### Crystals that contain oxygen: minimum direct gaps

For 12 crystals that contain oxygen, the table gives minimum direct gaps. The values come from HSE06 calculations that I run in VASP. The geometries are those relaxed with r2SCAN, a separate step with another method. The mean atomic mass is taken from the formula, not from the calculations.

| crystal | minimum direct gap (eV) | mean atomic mass (u) |
|---|---|---|
| Ag2O3 (Fdd2) | 1.929 | 52.7 |
| La2YSc3O9 (P3m1) | 4.701 | 43.0 |
| LaMgAlO4 (Aem2) | 4.208 | 36.3 |
| TiVO3 (R3c) | 1.512 | 29.4 |
| LaTiNO2 (Pmma) | 1.765 | 46.6 |
| CaHfO3 (cubic perovskite) | 5.720 | 53.3 |
| SiGe3O8 (C2) | 5.796 | 31.2 |
| TiO2 (P4_2/mnm) | 3.314 | 26.6 |
| Ta3NbO10 (P1) | 4.622 | 56.8 |
| MgO (CsCl type) | 5.264 | 20.2 |
| Ag3SeNO3 (R3c) | 1.990 | 58.1 |
| SbO2 (C2/c) | 3.501 | 51.3 |

The minimum direct gap ranges from 1.512 eV for TiVO3 up to 5.796 eV for SiGe3O8. The minimum direct gap tells you little about the mean atomic mass here. The two show no clear link in this table. CaHfO3 has a mean atomic mass of 53.3 u and SiGe3O8 one of 31.2 u, although their minimum direct gap is almost the same (5.720 eV and 5.796 eV).

Calculations of this kind cannot show that all of these crystals can be made. Some of them exist only on paper.